# Elastic constant C12, lattice parameter a, basal-plane product of resistivity and mean free path and elastic constant C13 of crystals of the CdI2 type

Below are elastic constant C12, lattice parameter a, basal-plane product of resistivity and mean free path and elastic constant C13 of 13 crystals of the CdI2 type. All values come from PBEsol calculations in VASP 6.6.1.

| crystal | C12 (GPa) | a (Å) | basal-plane product of resistivity and mean free path (×10⁻¹⁶ Ω m²) | C13 (GPa) |
|---|---|---|---|---|
| Co2Cu | 147.76 | 2.465 | 6.43 | 107.05 |
| Cu2Ir | 175.90 | 2.631 | 7.51 | 137.08 |
| Ag2H | 117.47 | 2.921 | 17.71 | 84.05 |
| Ag2F | 73.29 | 2.941 | 16.95 | 90.85 |
| Ag2O | 87.28 | 3.088 | 10.21 | 125.80 |
| Nb2B | 133.45 | 3.158 | 8.44 | 106.42 |
| Nb2Ge | 115.73 | 3.327 | 10.98 | 140.34 |
| Nb2Si | 110.86 | 3.337 | 10.13 | 143.36 |
| NbTe2 | 26.41 | 3.629 | 12.69 | 20.98 |
| CaSi2 | 59.39 | 3.870 | 26.21 | 36.63 |
| NbRe2 | 235.15 | 4.423 | 5.41 | 238.61 |
| NbMo2 | 173.12 | 4.475 | 6.95 | 194.35 |
| Ta2Nb | 159.39 | 4.636 | 5.49 | 159.79 |

Where the elastic constant C12 is higher, the basal-plane product of resistivity and mean free path is mostly smaller. The trend does not hold for Ag2H and Ag2O. With 117.47 GPa against 87.28 GPa, the elastic constant C12 of Ag2H is higher, while its basal-plane product of resistivity and mean free path, 17.71 ×10⁻¹⁶ Ω m² against 10.21 ×10⁻¹⁶ Ω m², is larger. The elastic constant C12 is higher for Cu2Ir (175.90 GPa) than for Co2Cu (147.76 GPa), but the basal-plane product of resistivity and mean free path is larger for Cu2Ir (7.51 ×10⁻¹⁶ Ω m²) than for Co2Cu (6.43 ×10⁻¹⁶ Ω m²), so this pair is another exception. The basal-plane product of resistivity and mean free path is largest for CaSi2, at 26.21 ×10⁻¹⁶ Ω m², and smallest for NbRe2, at 5.41 ×10⁻¹⁶ Ω m². Averaged over the 7 crystals that contain niobium, the basal-plane product of resistivity and mean free path is 8.58 ×10⁻¹⁶ Ω m². For the rest it is 14.17 ×10⁻¹⁶ Ω m².